This table holds calculated ionisation energy and electron affinity for 11 films with (110) faces. The method is r2SCAN, the program VASP. The structures were relaxed beforehand with PBEsol.

| crystal | crystal structure | film | ionisation energy (eV) | electron affinity (eV) |
|---|---|---|---|---|
| CsKS(110) | half-Heusler | 10.9 Å | 3.24 | 1.0 |
| CaH2(110) | fluorite | 11.4 Å | 3.13 | 2.0 |
| AlN(110) | – | 11 Å, Al at the surface | 5.80 | 2.7 |
| Na3Bi(110) | Fm-3m | 10.7 Å | 3.23 | 3.1 |
| CdTe(110) | zinc blende | 4.6 Å | 5.56 | 3.2 |
| InSb(110) | zinc blende | 13.8 Å | 4.72 | 3.9 |
| Al5In2N7(110) | – | 11 Å, In at the surface | 4.62 | 3.9 |
| GeSe2(110) | I-42d | 10.2 Å | 6.33 | 4.7 |
| GaCuTe2(110) | I-42d | 6.4 Å | 5.09 | 4.7 |
| TiRuO4(110) | I4_1md | 4.6 Å | 6.42 | 6.3 |
| PdF4(110) | I4_1md | 9.3 Å | 8.99 | 8.9 |

PdF4(110) has the largest electron affinity, 8.9 eV, and CsKS(110) the smallest, 1.0 eV. In most cases, the crystals with the larger electron affinity also have the higher ionisation energy. Against this tendency, Al5In2N7(110) has a larger electron affinity than AlN(110) (3.9 eV against 2.7 eV) and yet a lower ionisation energy (4.62 eV against 5.80 eV).